### Data brief on crystals that contain oxygen: density and volume per atom

The table lists 10 crystals that contain oxygen with their density and volume per atom. I calculated all values with PBE+D3(BJ) in Quantum ESPRESSO 7.5.

<table>
<tr><th>crystal</th><th>density (g/cm³)</th><th>volume per atom (Å³)</th></tr>
<tr><td>InBiO2 (P4mm)</td><td>8.18</td><td>18.054</td></tr>
<tr><td>SnO2 (rutile)</td><td>6.74</td><td>12.381</td></tr>
<tr><td>KBiO2 (P4mm)</td><td>6.67</td><td>17.431</td></tr>
<tr><td>CdSn5O6 (Pmm2)</td><td>6.53</td><td>17.006</td></tr>
<tr><td>Ga2CdSnO6 (P-3m1)</td><td>6.26</td><td>12.383</td></tr>
<tr><td>CuO (P6_3/mmc)</td><td>5.26</td><td>12.551</td></tr>
<tr><td>Sb2AsPO8 (Pm)</td><td>4.64</td><td>14.232</td></tr>
<tr><td>Al2O3 (R-3c)</td><td>3.92</td><td>8.632</td></tr>
<tr><td>CO2 (P6_222)</td><td>2.97</td><td>8.194</td></tr>
<tr><td>NaHO (P2_1/m)</td><td>2.20</td><td>10.071</td></tr>
</table>

Of all entries, InBiO2 shows the largest volume per atom, 18.054 Å³. At the other end is CO2, with 8.194 Å³. I see a tendency for a higher density to go with a larger volume per atom. It is not without exceptions. Compare SnO2 with Sb2AsPO8: SnO2 has the higher density (6.74 g/cm³ versus 4.64 g/cm³), but a volume per atom (12.381 Å³) that is smaller than that of Sb2AsPO8 (14.232 Å³). To get density in g/cm³, I take the mean atomic mass in u, divide it by the volume per atom in Å³, and multiply by 1.6605.